Calculated band gap and ionisation energy of films that contain zinc

The table below lists band gap and ionisation energy for 11 films that contain zinc, all calculated with PBEsol in SIESTA 5.4.2.

| crystal | crystal structure | film | band gap (eV) | ionisation energy (eV) |
|---|---|---|---|---|
| ZnGeAs2(110) | I-42d | 8.1 Å | 0.410 | 5.0 |
| SrZn2Sb2(10-11) | P-3m1 | 6.9 Å | 0.628 | 4.2 |
| ZnCdO2(11-20) | P3m1 | 6.7 Å | 1.040 | 5.7 |
| Mg3ZnO4(010) | C2/m | 7.5 Å | 1.424 | 4.3 |
| ZnP2(001) | P4_12_12 | 9.2 Å | 1.467 | 4.9 |
| MgZn3O4(100) | Imm2 | 6.9 Å | 1.524 | 5.2 |
| ScZnInO4(11-20) | R3m | 6.8 Å | 1.907 | 5.4 |
| ZnSe(110) | zinc blende | 8.1 Å | 2.163 | 5.8 |
| HgZnTe2(11-20) | P3m1 | 4.5 Å | 2.526 | 5.5 |
| ZnCdSeS(11-20) | P3m1 | 4.0 Å | 2.885 | 6.2 |
| MgZnF4(100) | P-42_1m | 9.5 Å | 4.767 | 8.6 |

In this set the ionisation energy is highest for MgZnF4(100) (8.6 eV) and lowest for SrZn2Sb2(10-11) (4.2 eV). A higher ionisation energy goes, on the whole, with a larger band gap. Against the trend, ZnCdO2(11-20) combines a higher ionisation energy than MgZn3O4(100) (5.7 eV versus 5.2 eV) with a smaller band gap (1.040 eV versus 1.524 eV).